This table lists 10 crystals that contain oxygen with their mean nearest-neighbour distance and effective electron mass. All values were calculated with r2SCAN in VASP.

| crystal | mean nearest-neighbour distance (Å) | electron mass (mₑ) |
|---|---|---|
| Rb3LiO2 (Pn-3m) | 2.813 | 0.43 |
| LaMgNO (P4/mmm) | 2.336 | 0.26 |
| La2LuScO6 (R3) | 2.203 | 0.72 |
| LiRePb2O6 (Fm-3m) | 2.089 | 0.74 |
| ZrHf3O8 (Amm2) | 2.056 | 0.95 |
| Ga2O3 (Pbcn) | 1.941 | 0.23 |
| SnO2 (P6_422) | 1.928 | 0.36 |
| Zr2SiSnO8 (Imm2) | 1.913 | 0.57 |
| Nb2O5 (Pmmn) | 1.857 | 0.66 |
| InCuSi2O6 (R3) | 1.829 | 0.37 |

Sorting the entries by effective electron mass does not put them in any recognisable order of mean nearest-neighbour distance. The largest effective electron mass in the table belongs to ZrHf3O8, at 0.95 mₑ, and the smallest to Ga2O3, at 0.23 mₑ.